Data on distance to the site's neighbours, change in volume per atom and substitution energy for tungsten-doped crystals

The table below holds the distance to the site's neighbours, change in volume per atom and substitution energy of 12 tungsten-doped crystals, obtained from SevenNet-0 calculations performed in SevenNet 0.13.0.

```
crystal      crystal structure                     defect  mean distance to neighbours (Å)  change in volume (%)  substitution energy (eV)
Nb                         bcc  W-doped, cell of 32 atoms                             2.84                -0.415                     -0.28
Co3Mo                 P6_3/mmc  W-doped, cell of 24 atoms                             2.56                -0.001                     -0.23
ZrMo2              cubic Laves  W-doped, cell of 24 atoms                             2.71                 0.101                     -0.02
CrAl2Fe                 P4/mmm  W-doped, cell of 32 atoms                             2.78                 1.398                     -0.02
HfTaMoSi6                   P2  W-doped, cell of 36 atoms                             2.68                -0.486                      0.07
Ti3Al2Mo3C4               P3m1  W-doped, cell of 48 atoms                             2.09                -0.074                      0.07
V3Co                     Pm-3n  W-doped, cell of 32 atoms                             2.74                 1.048                      0.12
NiSi2                 fluorite  W-doped, cell of 48 atoms                             2.53                 1.946                      1.10
Nb3CN2                   P-6m2  W-doped, cell of 24 atoms                             2.23                -0.675                      1.22
Nb2Cr2CN                  P4mm  W-doped, cell of 24 atoms                             2.19                -0.105                      1.30
PbS                  rock salt  W-doped, cell of 32 atoms                             2.51                -1.577                      1.87
Zr2Hf2N3                   R3m  W-doped, cell of 28 atoms                             2.24                -0.585                      4.33
```

A larger distance to the site's neighbours mostly goes with a lower substitution energy. W-doped PbS departs from this trend: its distance to the site's neighbours of 2.51 Å exceeds the 2.09 Å of W-doped Ti3Al2Mo3C4, yet its substitution energy of 1.87 eV is higher than the 0.07 eV of W-doped Ti3Al2Mo3C4. Another counterexample involves W-doped V3Co and W-doped Co3Mo. Although W-doped V3Co has the larger distance to the site's neighbours of the two (2.74 Å against 2.56 Å), its substitution energy of 0.12 eV is higher than the value of -0.23 eV for W-doped Co3Mo. W-doped Nb3CN2 and W-doped Zr2Hf2N3 have nearly the same distance to the site's neighbours (2.23 Å and 2.24 Å) but clearly different substitution energies (1.22 eV and 4.33 eV). A mean substitution energy of 2.28 eV is found for the 3 crystals that contain nitrogen, against 0.30 eV for all others. The highest substitution energy belongs to W-doped Zr2Hf2N3 (4.33 eV), the lowest to W-doped Nb (-0.28 eV).

Only neutral defects are treated, with energies computed for exchange of atoms with the pure elements.